Table of volume per atom and density for crystals of space group P4/nmm

This table holds calculated values for 16 crystals of space group P4/nmm. It gives their volume per atom and density. MACE-MPA-0 in MACE 0.3.16 was used. The mean atomic mass is not a calculated result. It follows from the formula.

```
crystal,volume per atom (Å³),mean atomic mass (u),density (g/cm³)
Bi,34.8,208.98,10.0
Lu2BiAs,29.8,158.46,8.8
LaAuSb2,26.7,144.85,9.0
TaPdGe,16.6,120.00,12.0
AlAuTeSe,23.7,107.63,7.6
MnWAs,14.2,104.57,12.2
LaTiGe,23.0,86.47,6.3
MgAgSb,22.8,84.64,6.2
TaCrN,11.2,82.32,12.2
ZrCu,17.6,77.39,7.3
Nb2CN,11.3,52.96,7.8
KTiBiO4,14.5,51.42,5.9
YClO,16.9,46.79,4.6
BaSrZrTiO6,13.8,46.00,5.5
ZrTiN2,11.1,41.78,6.3
TiAlN2,9.1,25.72,4.7
```

The largest value of the volume per atom is 34.8 Å³, for Bi. The smallest is 9.1 Å³, for TiAlN2. The mean atomic mass and the volume per atom tend to rise together. A higher mean atomic mass mostly goes with a larger volume per atom. One exception is MnWAs. It has a higher mean atomic mass than ZrCu (104.57 u against 77.39 u), but a smaller volume per atom (14.2 Å³ against 17.6 Å³). The trend likewise fails for TaCrN and YClO. With 82.32 u, TaCrN has a higher mean atomic mass than YClO at 46.79 u. But TaCrN has a smaller volume per atom: 11.2 Å³ against 16.9 Å³. Split the table into the 4 crystals that contain nitrogen and the rest. The mean volume per atom is 10.7 Å³ for the first group and 21.2 Å³ for the second.